Computed density and lattice parameter a of crystals of space group P4/mmm that contain nitrogen

We calculate the density and lattice parameter a of 15 crystals of space group P4/mmm that contain nitrogen with AM05, using SIESTA 5.4.2, and collect the results below. Unlike the other columns, the mean atomic mass follows from the formula rather than from the calculations.

```
crystal,density (g/cm³),a (Å),mean atomic mass (u)
SrGaNO2,5.46,4.0066,40.7
SrFeNO2,5.69,3.9447,37.9
SrMnNO2,5.67,3.9242,37.7
LaYN2,6.44,3.5993,64.0
LaLuN2,8.91,3.5572,85.5
LaScN2,5.80,3.5052,53.0
Zr2CN,7.04,3.2644,52.1
YAlN2,4.98,3.2434,36.0
Hf2CN,13.48,3.2195,95.7
MgZr2N3Cl,4.96,3.1688,40.6
CrInCN,7.12,3.1485,48.2
ZrMoN2,8.23,3.1289,53.8
ScAlN2,4.16,3.0394,25.0
Ti2CN,5.26,3.0059,30.4
CrMoN2,7.86,2.9828,44.0
```

At 4.0066 Å, the lattice parameter a of SrGaNO2 is the largest in the set. CrMoN2 has the smallest, 2.9828 Å. Across the table, the mean atomic mass and the lattice parameter a vary without a clear connection. Within one group the lattice parameter a changes direction along the series Ti2CN 3.0059 Å, Zr2CN 3.2644 Å, Hf2CN 3.2195 Å.